**Band gap and ionisation energy of films with (110) faces that contain oxygen**

Below are the band gap and ionisation energy of 11 films with (110) faces that contain oxygen. They were calculated with GPAW, using PBE. The geometries had been relaxed with a different method, PBEsol, prior to these calculations.

| crystal | crystal structure | film | band gap (eV) | ionisation energy (eV) |
|---|---|---|---|---|
| TiO2(110) | I4_1/amd | 6.7 Å | 2.2 | 6.5 |
| BeO(110) | P4_2/mnm | 11.4 Å | 5.9 | 6.9 |
| Si3SeO5(110) | – | 11 Å, Se at the surface | 2.7 | 6.2 |
| MgZnO2(110) | – | 8 Å, Zn at the surface | 1.3 | 4.5 |
| ZrSiO4(110) | I4_1/amd | 9.4 Å | 4.3 | 7.8 |
| Mg2ZnSnO4(110) | – | 8 Å, Sn at the surface | 1.9 | 4.5 |
| GaPO4(110) | C222_1 | 9.9 Å | 4.0 | 7.9 |
| Ta2O5(110) | Cmmm | 11.1 Å | 2.4 | 6.5 |
| ZrTiO4(110) | Pmc2_1 | 10.7 Å | 3.1 | 7.3 |
| MgO(110) | rock salt | 4.5 Å | 1.3 | 4.4 |
| In2Ge2O7(110) | C2/m | 10.5 Å | 1.6 | 7.3 |

The mean band gap was 1.5 eV for the 3 crystals that contain magnesium, and 3.3 eV for the rest. As a tendency, the ionisation energy was higher for crystals with a larger band gap.

Si3SeO5(110) and In2Ge2O7(110) did not follow this tendency. Si3SeO5(110) had the larger band gap of the two (2.7 eV against 1.6 eV), but its ionisation energy of 6.2 eV was lower than the 7.3 eV of In2Ge2O7(110). BeO(110) also departed from the tendency when compared with GaPO4(110). Its band gap was larger (5.9 eV against 4.0 eV), but its ionisation energy was lower (6.9 eV against 7.9 eV).